### Calculated band gap, lattice parameter c and mean nearest-neighbour distance of crystals of space group R-3c that contain oxygen

We calculated the band gap, lattice parameter c and mean nearest-neighbour distance of 8 crystals of space group R-3c that contain oxygen with PBEsol, using GPAW, and collected the results in the table below.

```
crystal  band gap (eV)  c (Å)  mean nearest-neighbour distance (Å)
TeO3               1.4  13.07                               1.9235
LaCuO3             0.0  13.05                               2.0473
AlBO3              5.8  13.77                               1.4925
GaBO3              3.9  14.26                               1.5067
InBO3              2.9  15.43                               1.5388
NaNO3              3.1  16.51                               1.4843
AgSbO3             0.0  13.58                               2.0636
LaCoO3             0.0  12.83                               2.0145
```

Where the lattice parameter c is larger, the mean nearest-neighbour distance is usually smaller. InBO3 and AlBO3 are an exception. InBO3 has a larger lattice parameter c than AlBO3 (15.43 Å and 13.77 Å), but a larger mean nearest-neighbour distance (1.5388 Å and 1.4925 Å). Going down the group, the lattice parameter c rises at each step: AlBO3 13.77 Å, GaBO3 14.26 Å, InBO3 15.43 Å.